# Volume per atom and density of crystals of four elements from calculation

The table lists the volume per atom and density of 18 crystals of four elements, calculated with MACE-MPA-0+D3(BJ) in MACE. No calculation enters the mean atomic mass, which is fixed by the chemical formula.

```
crystal      structure  volume per atom (Å³)  density (g/cm³)  mean atomic mass (u)
SiGeN2O             Cc                 12.87              3.7                  28.9
SrMnSO6           P312                 11.99              4.2                  30.1
ZnAl2SnO6        P-3m1                 11.16              5.0                  33.4
Ca6Si2SO          C2/m                 23.49              2.4                  34.5
SiGe2SnO8           Pm                  9.81              5.9                  35.0
BaZrAl2O6          R32                 11.00              5.7                  37.9
SiGeSn2O8           C2                 16.18              4.0                  38.8
BaSrTi2O6           Cm                 12.56              5.5                  41.7
Ba2SrTi3O9        P3m1                 12.75              5.6                  43.3
ScInCu2O4        P-3m1                 13.41              5.4                  43.9
Zn2GeP2Cl2          C2                 22.97              3.5                  48.0
ScTaN2O           Cmmm                 16.08              5.6                  54.0
TiSnPb2O6        Fm-3m                 13.02              8.6                  67.7
TiSnPb2O6         Amm2                 13.30              8.5                  67.7
Mg4CdTe4S         Imm2                 31.20              4.0                  75.2
Al2In2Sb3As       Pmm2                 29.95              5.0                  90.5
Bi4BrCl3O4        Amm2                 19.07              7.9                  90.5
Zn4CdTe4S         Imm2                 27.74              5.5                  91.6
```

The volume per atom mostly increases together with the mean atomic mass. Compared with Ca6Si2SO, TiSnPb2O6 (Fm-3m) has a higher mean atomic mass (67.7 u against 34.5 u) but a smaller volume per atom (13.02 Å³ against 23.49 Å³), contrary to the trend. The largest volume per atom in the set belongs to Mg4CdTe4S, at 31.20 Å³, while SiGe2SnO8 has the smallest volume per atom, at 9.81 Å³. Averaged over the 14 crystals that contain oxygen, the volume per atom is 14.05 Å³, against 27.96 Å³ for the other crystals. Bi4BrCl3O4 and Zn4CdTe4S have nearly the same mean atomic mass (90.5 u and 91.6 u) but clearly different values of the volume per atom (19.07 Å³ and 27.74 Å³).